## Films that contain oxygen compared by ionisation energy, surface energy and band gap

We calculated the ionisation energy, surface energy and band gap of 12 films that contain oxygen. The method was PBE, and the runs were done in Quantum ESPRESSO.

```
crystal         crystal structure    film  ionisation energy (eV)  surface energy (J/m²)  band gap (eV)
AlGaCu2O4(010)               C2/m   7.4 Å                     4.7                    1.1          0.831
MgZnO2(11-20)               P-6m2   7.0 Å                     4.9                    1.0          1.353
TiO2(001)                P4_2/mnm   7.4 Å                     5.7                    1.6          1.536
Cd2As2O7(110)                C2/m  11.1 Å                     7.3                    0.3          1.832
MgO(110)                rock salt   9.0 Å                     4.7                    2.2          2.031
Li2O(311)            antifluorite  12.6 Å                     4.2                    1.4          2.666
ZrTiO4(001)                  P2_1  15.4 Å                     4.3                    2.1          2.670
Y2O3(010)                    Pbcn   8.7 Å                     5.3                    1.4          2.676
HfTiO4(010)                P2_1/m   5.5 Å                     7.3                    0.9          3.610
ZrO2(100)                  Pca2_1  13.3 Å                     7.2                    1.1          3.635
ZrSiO4(110)              I4_1/amd   7.1 Å                     7.8                    1.1          4.114
HfSiO4(001)                I4_1/a   7.9 Å                     7.4                    0.9          4.685
```

The surface energy and the ionisation energy tend to go opposite ways. A higher surface energy usually comes with a lower ionisation energy. There can be exceptions. Compare TiO2(001) with AlGaCu2O4(010). The surface energy is 1.6 J/m² for TiO2(001) and 1.1 J/m² for AlGaCu2O4(010). The ionisation energy is 5.7 eV for TiO2(001) and 4.7 eV for AlGaCu2O4(010). So here the trend breaks, since the ionisation energy of TiO2(001) is higher.